**A look at electron affinity, minimum direct gap, ionisation energy and mean nearest-neighbour distance in films that contain oxygen**

None of the numbers below were measured. The electron affinity, minimum direct gap, ionisation energy and mean nearest-neighbour distance of these 8 films that contain oxygen were calculated with LDA in SIESTA 5.4.2.

<table>
<tr><th>crystal</th><th>crystal structure</th><th>film</th><th>electron affinity (eV)</th><th>minimum direct gap (eV)</th><th>ionisation energy (eV)</th><th>mean nearest-neighbour distance (Å)</th></tr>
<tr><td>HfO2(010)</td><td>P2_1/c</td><td>10.4 Å</td><td>1.529</td><td>2.19</td><td>3.71</td><td>2.007</td></tr>
<tr><td>Bi2SeO2(101)</td><td>I4/mmm</td><td>7.5 Å</td><td>3.276</td><td>1.69</td><td>4.82</td><td>2.342</td></tr>
<tr><td>SrW2O6(010)</td><td>C2/m</td><td>8.8 Å</td><td>4.500</td><td>1.63</td><td>5.97</td><td>1.914</td></tr>
<tr><td>MgGeO3(001)</td><td>Pnma</td><td>5.0 Å</td><td>4.246</td><td>2.27</td><td>6.37</td><td>1.868</td></tr>
<tr><td>HfTiO4(100)</td><td>I-4m2</td><td>9.7 Å</td><td>4.267</td><td>2.64</td><td>6.58</td><td>1.909</td></tr>
<tr><td>In2O3(0001)</td><td>R-3c</td><td>12.1 Å</td><td>5.497</td><td>1.33</td><td>6.83</td><td>2.084</td></tr>
<tr><td>Ga2O3(100)</td><td>C2/m</td><td>17.9 Å</td><td>5.069</td><td>2.30</td><td>7.36</td><td>1.857</td></tr>
<tr><td>GeO2(100)</td><td>rutile</td><td>4.5 Å</td><td>6.341</td><td>2.51</td><td>8.68</td><td>1.829</td></tr>
</table>

The ionisation energy generally follows the electron affinity. Crystals with a larger electron affinity mostly show a higher ionisation energy, even if not all of them do. SrW2O6(010) and MgGeO3(001) go against this trend. SrW2O6(010) has the larger electron affinity (4.500 eV against 4.246 eV), yet its ionisation energy is lower, at 5.97 eV against 6.37 eV. GeO2(100) has the highest ionisation energy in the table, at 8.68 eV, and HfO2(010) the lowest, at 3.71 eV.